### Films that contain cobalt: computed density of states near the Fermi level and surface energy

I calculated the density of states near the Fermi level and surface energy of 13 films that contain cobalt with PBEsol in GPAW 26.7.0. The results are in the table.

| crystal | crystal structure | film | DOS within 0.2 eV of the Fermi level (states/eV per atom) | surface energy (J/m²) |
|---|---|---|---|---|
| Co2P(010) | Pnma | 3.5 Å | 1.76 | 2.49 |
| TiCoMo(010) | Ima2 | 5.8 Å | 1.54 | 2.95 |
| CoO(001) | rock salt | 12.5 Å | 1.53 | 0.54 |
| CoIr2(001) | C2/c | 6.5 Å | 1.27 | 2.54 |
| FeCoNiPt(110) | Pmm2 | 4.2 Å | 1.03 | 2.09 |
| ZnCoTe2(11-20) | R3m | 6.2 Å | 0.89 | 0.38 |
| CoCu(10-10) | P-3m1 | 4.3 Å | 0.88 | 2.17 |
| Co3Se4(001) | C2/m | 5.3 Å | 0.86 | 0.99 |
| VCoSi(100) | Pnma | 8.8 Å | 0.81 | 3.45 |
| MnCoSi(100) | Pnma | 11.2 Å | 0.68 | 2.60 |
| Al4CoRh2Ru(110) | P4mm | 8.3 Å | 0.64 | 2.32 |
| ZrCoH3(010) | Cmcm | 10.3 Å | 0.53 | 2.60 |
| CoNiB2(110) | Amm2 | 6.2 Å | 0.48 | 2.08 |

The density of states near the Fermi level does not follow the surface energy in any clear way in this set. FeCoNiPt(110) and CoNiB2(110) have nearly the same surface energy (2.09 J/m² and 2.08 J/m²) but clearly different densities of states near the Fermi level (1.03 states/eV per atom and 0.48 states/eV per atom). The surface energy is highest for VCoSi(100) (3.45 J/m²) and lowest for ZnCoTe2(11-20) (0.38 J/m²).